Crystals of space group Pm-3m that contain fluorine and their mean nearest-neighbour distance and band gap

The following table gives the mean nearest-neighbour distance and band gap of 6 crystals of space group Pm-3m that contain fluorine, as calculated with PBE in the unnamed code. The column for the mean atomic mass was determined by the formula of each compound, not by the calculations.

| crystal | mean nearest-neighbour distance (Å) | mean atomic mass (u) | band gap (eV) |
|---|---|---|---|
| NaLi3F4 | 2.1426 | 14.98 | 7.62 |
| Cs3SF | 3.0990 | 89.96 | 1.95 |
| Ca3CdF8 | 2.3835 | 32.05 | 4.96 |
| Na3LiF4 | 2.2930 | 18.99 | 6.43 |
| CaCd3F8 | 2.3763 | 44.11 | 3.48 |
| Cs3TeF | 3.2033 | 109.07 | 2.09 |

Among these crystals, Cs3SF had the smallest band gap (1.95 eV) and NaLi3F4 the largest (7.62 eV). The band gap and the mean atomic mass tended to move in opposite directions: where the band gap was larger, the mean atomic mass was usually lower. An exception to this tendency was Cs3TeF: its band gap was larger than that of Cs3SF (2.09 eV against 1.95 eV), yet its mean atomic mass was higher (109.07 u against 89.96 u).